Data: substitution energy and maximum gap near the Fermi level of point defects in crystals that contain oxygen

The table lists substitution energy and maximum gap near the Fermi level for 16 point defects in crystals that contain oxygen, calculated with PBEsol in SIESTA.

| crystal | crystal structure | defect | substitution energy (eV) | max. gap near the Fermi level (eV) |
|---|---|---|---|---|
| NaAlO2 | R-3m | Ge-doped, cell of 64 atoms | 5.83 | 3.752 |
| ScAuO2 | R-3m | Sn-doped, cell of 28 atoms | 6.83 | 0.923 |
| SiO2 | P6_322 | Br-doped, cell of 36 atoms | 4.59 | 2.852 |
| NaNO2 | Imm2 | Zr-doped, cell of 32 atoms | -1.56 | 1.439 |
| Sr2ZrHfO6 | I4/m | Ca-doped, cell of 30 atoms | 0.40 | 3.850 |
| W3MoO12 | Pmm2 | Nb-doped, cell of 32 atoms | -0.06 | 0.468 |
| Si3GeO8 | C2 | Sn-doped, cell of 24 atoms | 4.78 | 3.820 |
| Au2O3 | Fdd2 | N-doped, cell of 30 atoms | 2.64 | 0.760 |
| LaAlO3 | R-3c | Hf-doped, cell of 40 atoms | 4.25 | 4.038 |
| LaN3O6 | R3m | Sr-doped, cell of 50 atoms | 2.37 | 2.089 |
| Al2O3 | R3m | N-doped, cell of 35 atoms | 5.38 | 3.014 |
| ZnCdSnO4 | Imma | Ga-doped, cell of 28 atoms | 0.77 | 0.734 |
| Mg2TiO4 | Imma | P-doped, cell of 28 atoms | 7.66 | 0.915 |
| LuYO3 | P3m1 | Ca-doped, cell of 30 atoms | 3.47 | 4.278 |
| LaMg2TaO6 | R-3 | Sr-doped, cell of 40 atoms | 3.31 | 4.139 |
| LiNb3O8 | Cmcm | Pt-doped, cell of 48 atoms | 4.90 | 1.435 |

The data show no clear dependence of substitution energy on maximum gap near the Fermi level. The maximum gap near the Fermi level of Zr-doped NaNO2 (1.439 eV) is close to that of Pt-doped LiNb3O8 (1.435 eV). Their substitution energies differ clearly: -1.56 eV against 4.90 eV. The highest substitution energy belongs to P-doped Mg2TiO4, at 7.66 eV. The lowest belongs to Zr-doped NaNO2, at -1.56 eV.

Neutral defects only. The reference for exchanged atoms is the pure elements.